**Table of elastic constant C11, elastic constant C44, transverse speed of sound and elastic constant C12 for crystals that contain tantalum**

For 20 crystals that contain tantalum, the elastic constant C11, elastic constant C44, transverse speed of sound and elastic constant C12 given here were calculated with PET-OMat-S, using UPET.

```
crystal	structure	C11 (GPa)	C44 (GPa)	transverse speed of sound (km/s)	C12 (GPa)
TaNb	CsCl type	225.3	11	1.209	152.93
TiTaCu	P4/nmm	174.0	62	2.115	135.75
Ta7Cu6	R-3m	281.6	67	2.232	150.72
HfTa2N3	P-3m1	394.3	162	2.338	209.21
Ta6Si2Ge	P-62m	313.7	104	2.509	140.88
Zr2Ta3N5	I4/mmm	386.6	39	2.606	292.71
Ta2GaFe3	P6_3/mmc	355.4	66	2.714	131.79
Ta2NbP3	P-3m1	267.6	117	2.787	109.65
KTaSO2	P4mm	173.6	31	2.791	71.64
TaNi6Si4	P-6m2	273.2	98	3.021	146.49
TaCo6W	P4/mmm	347.0	169	3.194	178.01
TaNbCo9W	R3m	401.6	106	3.212	161.67
TaNbCo6	P4/mmm	307.4	156	3.250	164.79
TaVN	P4/nmm	452.8	99	3.358	215.81
Ta2WMoN4	P-6m2	601.1	154	3.632	203.46
Ta3MoC4	Pm-3m	656.4	146	3.741	159.37
Ta2V2Si4As3P	I4mm	339.4	103	3.798	45.17
Ta4Nb3C7	R3m	516.8	206	3.865	176.36
Li2TaNbO6	R-3	252.2	113	4.063	47.42
TiTaNbC3	I4mm	514.6	149	4.447	203.56
```

Taken as a whole, the table shows a tendency for the elastic constant C12 to be higher in crystals whose elastic constant C11 is higher. Not every pair follows the pattern. For Ta3MoC4 and Zr2Ta3N5, the elastic constants C11 are 656.4 GPa and 386.6 GPa, so Ta3MoC4 has the higher elastic constant C11, yet the elastic constants C12 are 159.37 GPa and 292.71 GPa, and the elastic constant C12 of Ta3MoC4 is the lower one. The elastic constant C11 ranges from 173.6 GPa for KTaSO2 to 656.4 GPa for Ta3MoC4. The 3 crystals that contain carbon have a mean elastic constant C11 of 562.6 GPa, and the others one of 326.3 GPa.